Calculations with PBEsol in VASP were carried out for 6 crystals of three elements, and the resulting mean nearest-neighbour distance, density, formation energy and band gap are tabulated below.

```
crystal   structure  mean nearest-neighbour distance (Å)  density (g/cm³)  formation energy (eV/atom)  band gap (eV)
Pb8Te7Se       Fmm2                                 3.18             8.21                     -0.3508           0.00
Cs3YBr6       Fm-3m                                 3.12             3.56                     -1.9619           4.07
K5CuSe3       P-62m                                 2.86             2.63                     -0.8337           0.61
W3MoSe12     P4/mmm                                 2.44             5.67                      0.2305           0.00
CdZnS2          R3m                                 2.37             4.58                     -0.6860           1.27
Al2Co6C      P4/mmm                                 2.12             7.48                     -0.2612           0.00
```

The formation energy mostly decreases as the band gap increases. CdZnS2 does not follow this tendency. Compared with K5CuSe3, it has the larger band gap (1.27 eV against 0.61 eV), but the higher formation energy (-0.6860 eV/atom against -0.8337 eV/atom). Crystals that contain selenium, 3 in number, have a mean band gap of 0.20 eV. For the others the mean is 1.78 eV.